## Crystals of space group P2_1 that contain oxygen and their calculated lattice parameter a, band gap and effective electron mass

The table below lists the lattice parameter a, band gap and effective electron mass of 6 crystals of space group P2_1 that contain oxygen, all calculated with LDA in VASP.

```
crystal    a (Å)  band gap (eV)  electron mass (mₑ)
SiGeO4      4.89           4.16                0.53
ZrGeO4      4.93           3.38                0.60
ZrHfO4      5.06           3.68                1.28
SiGeN2O     5.34           3.97                0.44
ZrHfTeSO2   5.75           1.59                0.76
Hf2TeSO2    5.76           1.68                0.93
```

The lattice parameter a ranges from 4.89 Å for SiGeO4 up to 5.76 Å for Hf2TeSO2. There is a general tendency for the lattice parameter a to be smaller in crystals whose band gap is larger. The tendency does not hold for every pair. SiGeN2O has the larger band gap (3.97 eV against 3.38 eV for ZrGeO4), yet its lattice parameter a of 5.34 Å is larger than that of ZrGeO4, at 4.93 Å. The 3 crystals that contain germanium have a mean lattice parameter a of 5.05 Å, while the remaining ones average 5.52 Å.